Calculated density, density of states near the Fermi level and Fermi velocity for crystals that contain vanadium

I ran optB88-vdW calculations in CP2K for 8 crystals that contain vanadium, and the table collects the resulting density, density of states near the Fermi level and Fermi velocity. I include the mean atomic mass for reference. It depends only on the formula.

```
crystal         density (g/cm³)  mean atomic mass (u)  DOS within 0.2 eV of the Fermi level (states/eV per atom)  mean Fermi velocity (×10⁵ m/s)
VB2 (P6/mmm)                5.1                    24                                                       0.42                             4.7
TiVCN (R3m)                 5.5                    31                                                       0.44                             4.1
VC (rock salt)              5.8                    31                                                       0.59                             4.5
VMoC2 (R-3m)                7.3                    43                                                       0.59                             4.9
NbVSiC (R3m)                5.8                    46                                                       0.91                             3.4
HfVCN (R3m)                10.1                    64                                                       0.47                             3.8
TaVC2 (P4/mmm)             10.4                    64                                                       0.52                             5.1
VPd2 (Immm)                10.1                    88                                                       0.88                             3.8
```

I see a general tendency for the mean atomic mass to be higher when the density is higher. It is a tendency, not a law. The rule does not hold for TaVC2 compared with VPd2. Its density is higher (10.4 g/cm³ versus 10.1 g/cm³), but its mean atomic mass is lower (64 u versus 88 u). Density follows directly from two numbers: the mean atomic mass divided by the volume per atom. With the mass in u and the volume in Å³, multiplying by 1.6605 gives the density in g/cm³.